**The formation energy and band gap of crystals that contain barium**

This section records the formation energy and band gap calculated for 12 crystals that contain barium. All values came from PBE calculations carried out in Quantum ESPRESSO.

\begin{tabular}{lrrr}
\hline
crystal & structure & formation energy (eV/atom) & band gap (eV) \\
\hline
Ba3Al3Si2GeH3 & R3 & -0.48 & 0.76 \\
Ba2InBi & Amm2 & -0.69 & 0.00 \\
BaVSe3 & P6\_3/mmc & -1.21 & 0.00 \\
BaRu2PbO6 & Imm2 & -1.34 & 0.00 \\
Ba4Sn5PbO15 & P4/mmm & -1.96 & 0.51 \\
Ba3TaPb2O9 & P4/mmm & -2.16 & 0.00 \\
Ba2Ti2N3F3 & P-4m2 & -2.18 & 1.38 \\
Ba2ZrSnO6 & Fm-3m & -2.75 & 3.75 \\
Rb2BaZnF6 & P4/mmm & -2.84 & 4.07 \\
BaSrScNbO6 & P4/nmm & -3.07 & 0.75 \\
BaCaZrTiO6 & F-43m & -3.12 & 2.42 \\
Ba2SrCaZr4O12 & I4/mmm & -3.24 & 3.25 \\
\hline
\end{tabular}

The formation energy ranged from -3.24 eV/atom for Ba2SrCaZr4O12 to -0.48 eV/atom for Ba3Al3Si2GeH3. The band gap and the formation energy generally moved in opposite directions: a larger band gap mostly went with a lower formation energy. Compared with Ba3TaPb2O9, Ba3Al3Si2GeH3 had a larger band gap, 0.76 eV against 0.00 eV, and yet a higher formation energy, -0.48 eV/atom against -2.16 eV/atom, contrary to the tendency. A mean formation energy of -3.04 eV/atom was found for the 3 crystals that contain zirconium, against -1.77 eV/atom for the rest.